We calculate the band gap and net spin moment per atom of 6 crystals of space group P3m1 that contain oxygen with PBE, running FLEUR, and collect the results in this table. Before these calculations, we relax all crystal structures with PBEsol. The mean atomic mass does not come from the calculations. It follows directly from the formula.

| crystal | mean atomic mass (u) | band gap (eV) | net moment per atom (μB) |
|---|---|---|---|
| LaGd2YO6 | 64 | 3.2 | 1.400 |
| MgCoO2 | 29 | 0.2 | 0.749 |
| GaCuO2 | 41 | 0.0 | 0.000 |
| LaGdO3 | 69 | 3.3 | 1.400 |
| GdYO3 | 59 | 3.3 | 1.400 |
| ZnCoO2 | 39 | 0.0 | 0.738 |

The mean net spin moment per atom is 1.400 μB among the 3 crystals that contain gadolinium and 0.496 μB among the others. A larger band gap generally goes with a larger net spin moment per atom in this table.